Below are 7 films that contain tantalum with their work function, mean nearest-neighbour distance and density of states near the Fermi level. The values come from AM05 calculations run in SIESTA 5.4.2.

| crystal | crystal structure | film | work function (eV) | mean nearest-neighbour distance (Å) | DOS within 0.2 eV of the Fermi level (states/eV per atom) |
|---|---|---|---|---|---|
| TaP4(101) | P4/mmm | 5.4 Å | 4.7 | 2.29 | 0.45 |
| TiTaSi2(010) | – | 8 Å, Ta at the surface | 3.6 | 2.64 | 0.70 |
| TaReW(001) | – | 14 Å, Re at the surface | 4.3 | 2.66 | 0.60 |
| TaNb(010) | Cmme | 4.7 Å | 4.2 | 2.69 | 1.36 |
| TaWMo(001) | – | 14 Å, Mo at the surface | 4.2 | 2.70 | 0.61 |
| TaW2(001) | – | 14 Å, W at the surface | 4.5 | 2.71 | 0.59 |
| TaNbW(001) | – | 14 Å, Nb at the surface | 4.2 | 2.75 | 0.75 |

The work function ranges from 3.6 eV for TiTaSi2(010) to 4.7 eV for TaP4(101). As a rule here, the work function is smaller in crystals whose density of states near the Fermi level is higher. Compare TaNb(010) with TiTaSi2(010). With 1.36 states/eV per atom against 0.70 states/eV per atom, TaNb(010) has the higher density of states near the Fermi level. Its work function, however, is larger, at 4.2 eV against 3.6 eV.